Crystals of space group Pm-3 that contain tungsten and their calculated mean nearest-neighbour distance and density

The table gives the mean nearest-neighbour distance and density calculated for 7 crystals of space group Pm-3 that contain tungsten. The calculations were performed with VASP 6.6.1 at the PBE level. The values of the mean atomic mass follow from the formula of each crystal and are not computed quantities.

| crystal | mean atomic mass (u) | mean nearest-neighbour distance (Å) | density (g/cm³) |
|---|---|---|---|
| AlW6Si | 145 | 2.553 | 15.63 |
| Na7W | 43 | 3.042 | 2.46 |
| CoIrW6 | 169 | 2.548 | 18.26 |
| TaW7 | 183 | 2.625 | 18.27 |
| W7Mo | 173 | 2.614 | 17.54 |
| AlPtW6 | 166 | 2.559 | 17.38 |
| NbW7 | 172 | 2.624 | 17.19 |

Of all entries, Na7W shows the largest mean nearest-neighbour distance (3.042 Å) and CoIrW6 the smallest (2.548 Å). For the crystals in the table, the density gives no clear indication of the mean nearest-neighbour distance.